The values in this table are calculated mean nearest-neighbour distance and surface energy for 9 films that contain hafnium, obtained with PET-MAD-S 1.6 as implemented in UPET.

| crystal | crystal structure | film | mean nearest-neighbour distance (Å) | surface energy (J/m²) |
|---|---|---|---|---|
| Zr2Hf2C3N(11-20) | R-3m | 6.5 Å | 2.1476 | 3.37 |
| HfTi4N5(001) | Immm | 15.3 Å | 2.0770 | 3.03 |
| HfTiN2(11-20) | P-6m2 | 4.5 Å | 2.0091 | 2.87 |
| HfPdSi(001) | Pnma | 15.2 Å | 2.5503 | 2.54 |
| HfTiSi2(010) | P2_1/m | 5.6 Å | 2.4858 | 2.02 |
| HfTiGe2(010) | Amm2 | 3.8 Å | 2.6406 | 1.65 |
| HfO2(100) | P4_2/mnm | 4.9 Å | 1.9555 | 1.47 |
| HfSn(11-20) | R-3m | 9.6 Å | 2.9889 | 1.33 |
| Li2HfF6(10-10) | P-31m | 17.2 Å | 1.9689 | 0.38 |

The surface energy and the mean nearest-neighbour distance show no clear relation in this table. The 3 crystals that contain nitrogen have a mean surface energy of 3.09 J/m², the others one of 1.56 J/m².